Using VASP 6.6.1 with PBEsol, we computed the defect formation energy, outward shift of the neighbours and maximum shift of a host atom of 18 oxygen vacancies. The table summarizes the results.

\begin{tabular}{lrrrrr}
\hline
crystal & crystal structure & defect & defect formation energy (eV) & mean outward shift of neighbours (Å) & max. shift of a host atom (Å) \\
\hline
CaTi2PbO6 & Pmm2 & O vacancy (site 1 of 4), cell of 29 atoms & 5.58 & 0.01 & 0.2 \\
SiO2 & I-4m2 & O vacancy (site 1 of 3), cell of 29 atoms & 5.70 & -0.20 & 0.3 \\
ZrHfTa2O8 & Pm & O vacancy (next to 1 Hf, 1 Ta and 2 Zr), cell of 23 atoms & 5.60 & -0.07 & 0.2 \\
Ba2TiSnO6 & Fm-3m & O vacancy, cell of 39 atoms & 4.09 & -0.06 & 0.3 \\
HfTi2VO8 & Cmmm & O vacancy (next to 1 Hf, 1 Ti and 1 V), cell of 23 atoms & 4.79 & 0.26 & 0.3 \\
NaLiTaNbO6 & R3 & O vacancy (3-fold site), cell of 39 atoms & 6.25 & 0.08 & 0.2 \\
KTaO3 & cubic perovskite & O vacancy, cell of 34 atoms & 6.01 & 0.13 & 0.1 \\
Sc2GaInO6 & P-3m1 & O vacancy (next to 3 Ga and 1 Sc), cell of 29 atoms & 3.85 & 0.30 & 0.9 \\
WMoO6 & P4mm & O vacancy (next to 1 W), cell of 31 atoms & 3.34 & 0.40 & 0.4 \\
MgZnGe2O6 & R3 & O vacancy (4-fold site), cell of 39 atoms & 4.73 & -0.09 & 0.4 \\
Ti3NbO8 & P2/m & O vacancy (site 3 of 4), cell of 23 atoms & 5.49 & 0.27 & 0.4 \\
Ta3NbO10 & P1 & O vacancy (site 8 of 10), cell of 27 atoms & 6.24 & 0.01 & 0.1 \\
Ag3O4 & P2\_1/c & O vacancy (site 1 of 2), cell of 27 atoms & 0.91 & -0.19 & 0.3 \\
Ba2ZrTiO6 & P4mm & O vacancy (next to 2 Zr), cell of 29 atoms & 6.67 & 0.03 & 0.1 \\
ZrO2 & P4\_2/mnm & O vacancy, cell of 23 atoms & 6.91 & 0.01 & 0.1 \\
Y2O3 & P-3m1 & O vacancy (6-fold site), cell of 29 atoms & 0.22 & 0.05 & 0.1 \\
PtMoO4 & Cmmm & O vacancy (next to 1 Mo and 2 Pt), cell of 23 atoms & 2.26 & -0.04 & 0.2 \\
ScInCu2O4 & P-3m1 & O vacancy (site 2 of 2), cell of 31 atoms & 3.96 & -0.32 & 0.3 \\
\hline
\end{tabular}

For these crystals, knowing the outward shift of the neighbours says little about the maximum shift of a host atom. The defects are neutral, and their energies are for atoms exchanged with the pure elements.